Using VASP 6.6.1, the lattice parameter c and formation energy were calculated at the PBE level for 19 crystals of space group P4_2/n, and the values are summarised in the following table. The mean atomic mass given in the table is derived from the composition alone and is not a result of the calculations.

| crystal | c (Å) | formation energy (eV/atom) | mean atomic mass (u) |
|---|---|---|---|
| PrNi4C4 | 3.73 | 0.141 | 47.08 |
| NdNi4C4 | 3.74 | 0.130 | 47.45 |
| SmNi4C4 | 3.76 | 0.117 | 48.13 |
| TmCo4C4 | 3.59 | 0.084 | 50.30 |
| DyCo4C4 | 3.57 | 0.079 | 49.59 |
| LaMn4C4 | 3.63 | −0.029 | 45.19 |
| CaFe4B4 | 3.84 | −0.366 | 34.08 |
| LaNi4B4 | 3.69 | −0.383 | 46.32 |
| SmNi4B4 | 3.75 | −0.404 | 47.60 |
| ErNi4B4 | 3.80 | −0.412 | 49.47 |
| TbNi4B4 | 3.78 | −0.415 | 48.55 |
| PrFe4B4 | 3.80 | −0.421 | 45.28 |
| NdFe4B4 | 3.80 | −0.437 | 45.65 |
| LaCo4B4 | 3.80 | −0.447 | 46.43 |
| TmMn4B4 | 3.93 | −0.452 | 47.99 |
| NdCo4B4 | 3.79 | −0.465 | 47.02 |
| TbFe4B4 | 3.81 | −0.485 | 47.28 |
| DyFe4B4 | 3.81 | −0.489 | 47.68 |
| YFe4B4 | 3.82 | −0.489 | 39.50 |

A higher formation energy is, on the whole, accompanied by a smaller lattice parameter c. This tendency is not without exceptions. CaFe4B4 has a higher formation energy than NdCo4B4 (−0.366 eV/atom against −0.465 eV/atom), yet its lattice parameter c is larger (3.84 Å against 3.79 Å). Separating the table into the 13 crystals that contain boron and the others gives mean formation energies of −0.436 eV/atom and 0.087 eV/atom respectively.